## Results for point defects in crystals that contain niobium: distance to the site's neighbours, change in volume per atom and density of states near the Fermi level

For this report I calculated the distance to the site's neighbours, change in volume per atom and density of states near the Fermi level of 8 point defects in crystals that contain niobium with PBE, using VASP, and the results are collected in the table.

```
crystal	crystal structure	defect	mean distance to neighbours (Å)	change in volume (%)	DOS within 0.4 eV of the Fermi level (states/eV per atom)
Ta2NbN3	P-6m2	P-doped, cell of 24 atoms	2.356	4.0	0.10
HfNb2CN2	P-3m1	25% Zr	2.320	2.3	0.34
NbCo2	I4_1/amd	25% Mn, −1% biaxial strain in the (001) plane	2.368	1.1	1.30
TaNb2Co8Ni	Pmm2	12.5% Mn	2.590	0.6	1.03
ZrNb3C4	R-3m	Sc-doped, cell of 32 atoms	2.287	0.4	0.33
NbW4	R-3m	14.3% Ta	2.786	0.1	0.42
Sr3Ti2NbO9	P4/mmm	La-doped, cell of 30 atoms	2.781	0.0	0.22
Nb3Ga	Pm-3n	W-doped, cell of 32 atoms	2.980	-0.5	1.25
```

At the top of the range for distance to the site's neighbours is W-doped Nb3Ga with 2.980 Å, and at the bottom is Sc-doped ZrNb3C4 with 2.287 Å. In general I found that a larger change in volume per atom goes together with a smaller distance to the site's neighbours, but not in every case. For P-doped Ta2NbN3 and Sc-doped ZrNb3C4, the relation is reversed. The change in volume per atom of P-doped Ta2NbN3 is larger (4.0 % against 0.4 %), but its distance to the site's neighbours is larger (2.356 Å against 2.287 Å).